Mercury-doped crystals that contain cadmium: change in volume per atom, distance to the site's neighbours and substitution energy

For 8 mercury-doped crystals that contain cadmium, the change in volume per atom, distance to the site's neighbours and substitution energy given below were calculated with r2SCAN, using the unnamed plane-wave code.

```
crystal     crystal structure                      defect  change in volume (%)  mean distance to neighbours (Å)  substitution energy (eV)
Sc6InCd                 P-6m2  Hg-doped, cell of 48 atoms                -0.371                             3.17                       0.4
BeCdGe2P4                 I-4  Hg-doped, cell of 40 atoms                -0.064                             2.50                       0.6
CdSiAs2                 I-42d  Hg-doped, cell of 40 atoms                 0.046                             2.65                       0.6
CdTe                   P3_121  Hg-doped, cell of 24 atoms                 0.074                             2.88                       0.7
Zn4CdTe4Se               Imm2  Hg-doped, cell of 50 atoms                 0.050                             2.76                       0.9
ZnCdSi2As4                I-4  Hg-doped, cell of 64 atoms                 0.712                             2.63                       0.9
CdSe              zinc blende  Hg-doped, cell of 32 atoms                 0.168                             2.68                       1.0
Ga4CdO7                  C2/c  Hg-doped, cell of 24 atoms                 2.380                             2.19                       6.3
```

The table shows a tendency for the substitution energy to rise with the change in volume per atom. Hg-doped CdTe and Hg-doped Zn4CdTe4Se are one exception. Hg-doped CdTe has the larger change in volume per atom of the two, 0.074 % compared with 0.050 %, while its substitution energy, 0.7 eV, is lower than that of Hg-doped Zn4CdTe4Se, 0.9 eV. The change in volume per atom is largest for Hg-doped Ga4CdO7, at 2.380 %, and smallest for Hg-doped Sc6InCd, at -0.371 %.